Films that contain cadmium compared by surface energy and work function

The following table collects calculated surface energy and work function for 13 films that contain cadmium. We obtain them with PBEsol in Quantum ESPRESSO.

| crystal | crystal structure | film | surface energy (J/m²) | work function (eV) |
|---|---|---|---|---|
| ZnCdNF(11-20) | P3m1 | 10.2 Å | 0.647 | 4.59 |
| Li3Cd(110) | Fm-3m | 4.7 Å | 0.617 | 3.08 |
| CaCd(110) | CsCl type | 10.7 Å | 0.713 | 3.23 |
| LiCd(111) | Fd-3m | 15.3 Å | 1.202 | 3.92 |
| Al5Cd2(100) | I4/mmm | 5.9 Å | 0.781 | 4.01 |
| AlCd(10-10) | R-3m | 3.4 Å | 0.737 | 4.28 |
| CdSe(110) | rock salt | 16.0 Å | 0.562 | 5.03 |
| CdPt3(111) | Cu3Au type | 6.9 Å | 1.534 | 5.19 |
| ZrCdN2(10-10) | R-3m | 5.7 Å | 1.940 | 3.89 |
| CdAg(110) | CsCl type | 11.7 Å | 0.906 | 4.54 |
| ScCd3(0001) | P6_3/mmc | 12.0 Å | 0.928 | 3.96 |
| MgCd3(0001) | P6_3/mmc | 10.0 Å | 0.543 | 4.08 |
| CdS(110) | rock salt | 13.4 Å | 0.724 | 5.07 |

The smallest work function belongs to Li3Cd(110) (3.08 eV), the largest work function to CdPt3(111) (5.19 eV). Knowing the work function of a crystal in this table tells us little about its surface energy. LiCd(111) and ZrCdN2(10-10) have nearly the same work function (3.92 eV and 3.89 eV) but clearly different surface energies (1.202 J/m² and 1.940 J/m²).